## Table of net spin moment per atom, lattice parameter a and degree of spin polarisation near the Fermi level for crystals of space group F-43m that contain ruthenium

This table holds the net spin moment per atom, lattice parameter a and degree of spin polarisation near the Fermi level that I calculated for 14 crystals of space group F-43m that contain ruthenium. The calculations were done with PBEsol in VASP.

<table>
<tr><th>crystal</th><th>net moment per atom (μB)</th><th>a (Å)</th><th>degree of spin polarisation (%)</th></tr>
<tr><td>KLaNbRuO6</td><td>0.061</td><td>7.89</td><td>26.21</td></tr>
<tr><td>SrCaTaRuO6</td><td>0.092</td><td>7.89</td><td>56.51</td></tr>
<tr><td>KLaZrRuO6</td><td>0.200</td><td>8.00</td><td>69.57</td></tr>
<tr><td>KLaHfRuO6</td><td>0.200</td><td>7.97</td><td>71.50</td></tr>
<tr><td>KLaRuSnO6</td><td>0.200</td><td>7.96</td><td>91.44</td></tr>
<tr><td>CaZrRuPbO6</td><td>0.202</td><td>8.00</td><td>75.26</td></tr>
<tr><td>AlCoCuRu</td><td>0.363</td><td>5.79</td><td>41.80</td></tr>
<tr><td>AlCoNiRu</td><td>0.467</td><td>5.74</td><td>18.45</td></tr>
<tr><td>HfCoNiRu</td><td>0.643</td><td>6.02</td><td>61.20</td></tr>
<tr><td>TiCoNiRu</td><td>0.659</td><td>5.84</td><td>57.52</td></tr>
<tr><td>CrCoRuSi</td><td>0.750</td><td>5.73</td><td>99.43</td></tr>
<tr><td>CoNi2Ru</td><td>0.885</td><td>5.67</td><td>6.65</td></tr>
<tr><td>MnCoRuSi</td><td>1.000</td><td>5.72</td><td>98.29</td></tr>
<tr><td>MnNiRuGe</td><td>1.049</td><td>5.86</td><td>33.14</td></tr>
</table>

Crystals with a larger net spin moment per atom mostly have a smaller lattice parameter a. CaZrRuPbO6 and KLaNbRuO6 are an exception. CaZrRuPbO6 has the larger net spin moment per atom (0.202 μB against 0.061 μB). Yet its lattice parameter a is larger, at 8.00 Å against 7.89 Å. The mean lattice parameter a is 7.95 Å for the 6 crystals that contain oxygen and 5.80 Å for those that do not.